The table lists the volume per atom, density, minimum direct gap and effective electron mass of 8 crystals of space group P4/mmm, all calculated with PBE in VASP 6.6.1.

```
crystal,volume per atom (Å³),density (g/cm³),minimum direct gap (eV),electron mass (mₑ)
YSc2GaN4,12.1,5.210,0.30,0.22
Cs2SnPbCl6,36.7,3.642,1.46,0.25
ZrTiGe2O6,13.0,4.862,1.49,0.27
BaCaSeO,25.6,4.423,1.64,0.40
Ca2TiSiO6,10.5,3.973,2.28,1.00
LaLuSc2O6,13.1,6.316,2.73,0.68
SrHfAl2O6,10.2,6.760,2.75,0.58
Ba2SrZr3O9,15.0,5.763,3.46,0.50
```

No crystal in the table exceeds the minimum direct gap of Ba2SrZr3O9, and none falls below that of YSc2GaN4. In most pairs of crystals, the one with the larger effective electron mass also has the larger minimum direct gap. An exception appears between Ca2TiSiO6 (effective electron mass 1.00 mₑ, minimum direct gap 2.28 eV) and Ba2SrZr3O9 (effective electron mass 0.50 mₑ, minimum direct gap 3.46 eV). The effective electron mass is larger for Ca2TiSiO6, but its minimum direct gap is smaller.